Calculations with PET-MAD-S 1.6 in UPET were carried out for 8 crystals that contain potassium. The table lists the resulting volumes per atom. The mean atomic mass column was taken from the formula, not from the calculations.

```
crystal    structure  volume per atom (Å³)  mean atomic mass (u)
KNa2SbI6        P4/m                 45.24                    97
K2PdBrCl3       Amm2                 30.20                    53
KSrCl3        P4/mbm                 33.21                    47
K3SbS4         I-43m                 28.98                    46
K4BeAsP          R3m                 32.89                    39
K2LiVS4         Fddd                 25.70                    33
K2PtH6         Fm-3m                 14.81                    31
KHF2            R-3m                 16.95                    20
```

The largest volume per atom in the table belonged to KNa2SbI6, at 45.24 Å³, and the smallest to K2PtH6, at 14.81 Å³. Crystals with a larger volume per atom generally had a higher mean atomic mass as well. KSrCl3 and K2PdBrCl3 went against this trend. KSrCl3 had the larger volume per atom of the two (33.21 Å³ against 30.20 Å³), yet its mean atomic mass was lower: 47 u against 53 u.